Listed below are 8 films with (100) faces together with their mean nearest-neighbour distance, surface energy, density of states near the Fermi level and work function. The values come from PBE calculations performed in GPAW.

```
crystal       crystal structure    film  mean nearest-neighbour distance (Å)  surface energy (J/m²)  DOS within 0.2 eV of the Fermi level (states/eV per atom)  work function (eV)
CaGa3Si(100)               I4mm   6.8 Å                                2.691                  0.515                                                      0.345                 4.0
Ni2SiGe(100)             Pmn2_1  10.2 Å                                2.301                  1.589                                                      0.392                 4.7
PdSi(100)                  Pnma   5.6 Å                                2.423                  1.449                                                      0.480                 4.9
SiSn(100)                 I-4m2  13.4 Å                                2.754                  0.598                                                      0.525                 4.2
NiPtGe(100)               I-4m2   9.7 Å                                2.424                  1.261                                                      0.550                 4.9
HfAl3(100)               I4/mmm   4.0 Å                                2.709                  1.693                                                      0.552                 4.0
CrFeBP(100)              Pmn2_1   6.8 Å                                2.123                  1.688                                                      0.687                 4.7
NbV(100)                   Cmmm   9.6 Å                                2.597                  2.251                                                      1.136                 3.6
```

Crystals with a higher surface energy tend to have a higher density of states near the Fermi level as well, although the trend is not without exceptions. The trend does not hold for Ni2SiGe(100) and SiSn(100). Although the surface energy of Ni2SiGe(100) is higher (1.589 J/m² compared with 0.598 J/m²), its density of states near the Fermi level of 0.392 states/eV per atom is lower than the 0.525 states/eV per atom of SiSn(100). Among the crystals listed, NbV(100) has the highest density of states near the Fermi level, at 1.136 states/eV per atom, while CaGa3Si(100) has the lowest, at 0.345 states/eV per atom.